# Calculated electron–phonon coupling constant, product of resistivity and mean free path and transverse speed of sound of crystals with the fcc structure

Table entries give the electron–phonon coupling constant, product of resistivity and mean free path and transverse speed of sound for 9 crystals with the fcc structure. These values come from r2SCAN calculations carried out in the unnamed code.

| crystal | electron–phonon coupling λ | resistivity × mean free path (×10⁻¹⁶ Ω m²) | transverse speed of sound (km/s) |
|---|---|---|---|
| Ti | 1.121 | 5.94 | 2.950 |
| Hf | 0.984 | 6.77 | 1.948 |
| Ag | 0.140 | 8.49 | 1.689 |
| Zr | 1.318 | 6.17 | 2.288 |
| Rh | 0.406 | 3.23 | 3.629 |
| Re | 0.892 | 4.70 | 3.109 |
| Ir | 0.429 | 3.74 | 3.264 |
| Cu | 0.125 | 6.58 | 2.498 |
| Ca | 0.124 | 12.75 | 2.409 |

A larger product of resistivity and mean free path usually goes together with a lower transverse speed of sound in this table. Ca and Hf run against this tendency. Ca has the larger product of resistivity and mean free path (12.75 ×10⁻¹⁶ Ω m² against 6.77 ×10⁻¹⁶ Ω m²), yet its transverse speed of sound is higher (2.409 km/s against 1.948 km/s).